Using VASP at the PBEsol level, we obtain the Young's modulus, transverse speed of sound, lattice parameter a and Poisson's ratio of 14 crystals with the rock-salt structure, listed in the table.

```
crystal  Young's modulus (GPa)  transverse speed of sound (km/s)  a (Å)  Poisson's ratio
CeO                        224                               3.2  4.914           0.2774
TiB                        218                               4.4  4.490           0.3027
LaN                        176                               3.1  5.248           0.2732
HfGe                       138                               2.2  5.365           0.3181
ZrGe                       133                               2.7  5.414           0.3161
SnP                        117                               2.8  5.516           0.2648
BaS                         66                               2.4  6.362           0.2647
LiI                         37                               1.9  5.902           0.2276
CsF                         29                               1.5  5.957           0.3159
KCl                         25                               2.2  6.247           0.2725
NaI                         24                               1.6  6.392           0.2736
KI                          16                               1.4  7.015           0.2854
RbI                         14                               1.2  7.300           0.2937
CsI                         12                               1.1  7.646           0.3074
```

- The table shows a tendency for the Young's modulus to decrease as the lattice parameter a increases.
- BaS departs from this tendency. Its lattice parameter a is larger than that of CsF (6.362 Å against 5.957 Å), but its Young's modulus is higher (66 GPa against 29 GPa).
- Along the series LiI 37 GPa, NaI 24 GPa, KI 16 GPa, RbI 14 GPa, CsI 12 GPa, where only one element moves down its group, the Young's modulus falls at each step.